Calculated volume per atom and formation energy for crystals of space group R3m

Listed here are 9 crystals of space group R3m and their volume per atom and formation energy, each value calculated by VASP with LDA.

```json
[
  {"crystal": "HfVCN", "volume per atom (Å³)": 10.002, "formation energy (eV/atom)": -1.25},
  {"crystal": "Sc2AlIn2N5", "volume per atom (Å³)": 10.911, "formation energy (eV/atom)": -1.19},
  {"crystal": "LaCe2Ir9", "volume per atom (Å³)": 17.509, "formation energy (eV/atom)": -0.52},
  {"crystal": "Sn4TeS7", "volume per atom (Å³)": 23.700, "formation energy (eV/atom)": -0.45},
  {"crystal": "Al2Ga3As2N3", "volume per atom (Å³)": 14.701, "formation energy (eV/atom)": -0.45},
  {"crystal": "Al3Ga2As5", "volume per atom (Å³)": 22.332, "formation energy (eV/atom)": -0.41},
  {"crystal": "NiPtS2", "volume per atom (Å³)": 15.396, "formation energy (eV/atom)": -0.37},
  {"crystal": "Hg5Te4S", "volume per atom (Å³)": 31.773, "formation energy (eV/atom)": -0.14},
  {"crystal": "Ge2Pb5C3", "volume per atom (Å³)": 20.466, "formation energy (eV/atom)": 0.57}
]
```

Formation energy tends to be higher where volume per atom is larger. One exception: the volume per atom of Sn4TeS7 is larger than that of NiPtS2, 23.700 Å³ against 15.396 Å³, yet its formation energy, -0.45 eV/atom, is lower than -0.37 eV/atom.

Formation energy spans from -1.25 eV/atom for HfVCN to 0.57 eV/atom for Ge2Pb5C3. For the 3 crystals that contain nitrogen, mean formation energy is -0.96 eV/atom. For all others it is -0.22 eV/atom. LDA tends to give slightly smaller volumes than measured. Densities are then slightly too high.